Below are 7 films that contain selenium with their electron affinity and band gap, all computed with PBEsol using Quantum ESPRESSO.

```
crystal             crystal structure                     film  electron affinity (eV)  band gap (eV)
CdPbTeSe(11-20)                   R3m                    8.5 Å                     4.0          0.842
Cu2SiSeS2(010)                   Imm2                    5.5 Å                     4.2          0.647
Zr2Ge4SeO11(10-11)                  –  12 Å, Se at the surface                     3.8          2.259
Li2Ga2SeS3(11-20)                   –   8 Å, Se at the surface                     4.1          1.938
PdPtSe4(001)                   P2_1/c                    8.9 Å                     4.5          0.340
Hg3Te2Se(100)                   I-4m2                    9.1 Å                     4.5          0.480
CaPbTeSe(11-20)                     –   9 Å, Se at the surface                     3.1          1.451
```

The band gap is largest for Zr2Ge4SeO11(10-11) (2.259 eV) and smallest for PdPtSe4(001) (0.340 eV). In this table, a larger band gap usually comes with a smaller electron affinity. An exception: Zr2Ge4SeO11(10-11) has a larger band gap than CaPbTeSe(11-20) (2.259 eV against 1.451 eV), yet its electron affinity is larger (3.8 eV against 3.1 eV).